Each of the 14 oxygen vacancies in the table has its outward shift of the neighbours and maximum shift of a host atom listed, as calculated with MACE-MPA-0 in MACE 0.3.16.

| crystal | crystal structure | defect | mean outward shift of neighbours (Å) | max. shift of a host atom (Å) |
|---|---|---|---|---|
| HfO2 | P2_1/c | O vacancy (4-fold site), cell of 23 atoms | 0.05 | 0.11 |
| Ba2NaOsO6 | Fm-3m | O vacancy, cell of 29 atoms | 0.17 | 0.67 |
| SrCaC2O6 | Pmc2_1 | O vacancy (site 1 of 4), cell of 39 atoms | -0.38 | 0.79 |
| LaYAl2O6 | R32 | O vacancy (5-fold site), cell of 39 atoms | 0.09 | 0.37 |
| SnSiO4 | Cmmm | O vacancy (next to 1 Si and 2 Sn), +1% biaxial strain in the (001) plane, cell of 23 atoms | -0.09 | 0.21 |
| LaCe2O3 | P-3m1 | O vacancy (next to 6 Ce), cell of 23 atoms | 0.03 | 0.03 |
| Zn2AlGa3O8 | R-3m | O vacancy (next to 3 Ga and 1 Zn), cell of 27 atoms | -0.09 | 0.35 |
| CrBiO3 | R32 | O vacancy (6-fold site), cell of 29 atoms | -0.06 | 0.36 |
| MgSc2O4 | spinel | O vacancy, cell of 27 atoms | 0.09 | 0.11 |
| Mg4MnO5 | R-3m | O vacancy (site 3 of 3), cell of 39 atoms | 0.04 | 0.04 |
| Zr3HfO8 | Amm2 | O vacancy (site 2 of 6), cell of 23 atoms | 0.03 | 0.08 |
| HfSnO4 | Pmn2_1 | O vacancy (next to 3 Hf), cell of 23 atoms | 0.12 | 0.16 |
| SrSb2O6 | P-31m | O vacancy, cell of 26 atoms | -0.01 | 0.16 |
| Cd2SnO4 | Pbam | O vacancy (4-fold site), cell of 27 atoms | 0.11 | 0.19 |

No crystal here exceeds the outward shift of the neighbours of the O vacancy in Ba2NaOsO6, which is 0.17 Å, and none falls below that of the O vacancy in SrCaC2O6, which is -0.38 Å. For these crystals, the outward shift of the neighbours and the maximum shift of a host atom show no evident connection.